Point defects in crystals that contain silicon: change in volume per atom and density of states near the Fermi level

6 point defects in crystals that contain silicon. Columns: change in volume per atom and density of states near the Fermi level. Values calculated with PBE, run in VASP 6.6.1.

| crystal | crystal structure | defect | change in volume (%) | DOS within 0.4 eV of the Fermi level (states/eV per atom) |
|---|---|---|---|---|
| CoNi3Si8 | Pm-3m | Sb-doped, cell of 24 atoms | 4.49 | 0.27 |
| SiGe4Sn3 | P-43m | 12.5% P | -0.12 | 0.18 |
| HfTi3Si8 | Amm2 | 4.17% In | 1.79 | 0.29 |
| CoSi2 | fluorite | Ag-doped, cell of 24 atoms | 3.97 | 0.30 |
| ScVSi2S2 | P4mm | Cr-doped, cell of 24 atoms | 0.43 | 0.42 |
| HfTiSiC | Pmc2_1 | B-doped, cell of 32 atoms | 0.53 | 0.36 |

Range of change in volume per atom: from -0.12 % for SiGe4Sn3 with 12.5% P to 4.49 % for Sb-doped CoNi3Si8. In this set, density of states near the Fermi level does not follow change in volume per atom in any clear way.